Table of band gaps for crystals that contain oxygen

The band gaps of 10 crystals that contain oxygen follow. They were calculated with the unnamed code, using HSE06. The atomic positions and cells were relaxed with PBEsol before this step. Mean atomic mass comes from the chemical formula alone, not from the calculations.

```
crystal            band gap (eV)  mean atomic mass (u)
WMo2TeO12 (P4)             1.788                    43
LiAlO2 (P4_12_12)          6.488                    16
Zn2GeO3 (P3m1)             1.081                    42
ScGaO3 (Cm)                4.757                    33
ScGaP2O8 (P-4)             6.838                    25
In2CuSnO6 (P-6m2)          0.000                    51
YBi2ClO4 (P4/mmm)          2.376                    76
LaCrPO (P4/nmm)            0.000                    59
ScBi3Se2O4 (Amm2)          2.049                    89
Mg2ZnO3 (P-3m1)            4.942                    27
```

As a rule, the band gap is smaller where the mean atomic mass is higher. The rule is not strict. Compare YBi2ClO4 and Zn2GeO3. The mean atomic mass of YBi2ClO4 is higher: 76 u against 42 u. But its band gap is larger: 2.376 eV against 1.081 eV.